Selected crystals that contain tungsten: calculated mean nearest-neighbour distance and density

The table lists the mean nearest-neighbour distance and density of 11 crystals that contain tungsten, calculated with BEEF-vdW in VASP. Unlike the other columns, the mean atomic mass requires no calculation beyond the formula.

| crystal | mean nearest-neighbour distance (Å) | density (g/cm³) | mean atomic mass (u) |
|---|---|---|---|
| PtRu2W (Amm2) | 2.6607 | 16.15 | 145 |
| Nb2PtW (Amm2) | 2.7706 | 13.79 | 141 |
| HfWN2 (P-6) | 2.1021 | 13.84 | 98 |
| WSiGe (I4mm) | 2.6484 | 10.85 | 95 |
| Zr2HfW3N6 (P3) | 2.1076 | 11.65 | 83 |
| Ni4WMo3Se16 (C2) | 2.4600 | 6.83 | 82 |
| WSi2 (I4/mmm) | 2.6129 | 9.76 | 80 |
| TaWSi4 (P4/nmm) | 2.6397 | 9.35 | 80 |
| TiWSi4 (F222) | 2.5117 | 6.91 | 57 |
| Ni4WMo3S16 (C2) | 2.3185 | 4.97 | 51 |
| Ni4WMo3O16 (C2) | 1.8831 | 6.08 | 40 |

The table shows a broad positive relation between mean atomic mass and density: a higher mean atomic mass usually accompanies a higher density. The trend does not hold for Ni4WMo3Se16 relative to WSi2: mean atomic mass 82 u against 80 u, density 6.83 g/cm³ against 9.76 g/cm³. The crystal with the higher mean atomic mass thus has the lower density. The crystal Ni4WMo3Se16 has the heavier atoms, yet it is the less dense of the two. This follows from the larger volume per atom of Ni4WMo3Se16: 20.0 Å³, against 13.6 Å³ for WSi2. PtRu2W has the highest density in the table, 16.15 g/cm³. The lowest is that of Ni4WMo3S16, 4.97 g/cm³. Replacing one element by the next heavier member of its group does not move the density consistently in one direction (Ni4WMo3O16 6.08 g/cm³, Ni4WMo3S16 4.97 g/cm³, Ni4WMo3Se16 6.83 g/cm³).